Table of band gap and mean nearest-neighbour distance for 8 crystals that contain sodium. The calculations were done in Quantum ESPRESSO 7.5 with PBEsol. Mean atomic mass comes straight from the formula, not from the calculations.

```
crystal               structure  band gap (eV)  mean atomic mass (u)  mean nearest-neighbour distance (Å)
Na3Bi                     Fm-3m          0.000                  69.5                                 3.29
NaCaBr3        cubic perovskite          3.069                  60.6                                 3.02
NaS                   CsCl type          0.000                  27.5                                 2.90
Na3PN2O6                   Imm2          2.339                  18.7                                 1.61
Cs2NaLaBr4Cl2            I4/mmm          4.442                  81.8                                 3.02
Na2LiN3O6                  Imm2          2.147                  15.9                                 1.54
NaS                       P-62m          0.730                  27.5                                 2.51
Na6SO5                       P3          1.363                  20.8                                 1.95
```

Mean atomic mass and mean nearest-neighbour distance tend to go up together here: where the mean atomic mass is higher, the mean nearest-neighbour distance is mostly larger as well. Cs2NaLaBr4Cl2 and Na3Bi don't fit this. The mean atomic mass of Cs2NaLaBr4Cl2 is higher (81.8 u vs. 69.5 u), but its mean nearest-neighbour distance of 3.02 Å is smaller than the 3.29 Å of Na3Bi. The mean nearest-neighbour distance runs from 1.54 Å for Na2LiN3O6 up to 3.29 Å for Na3Bi.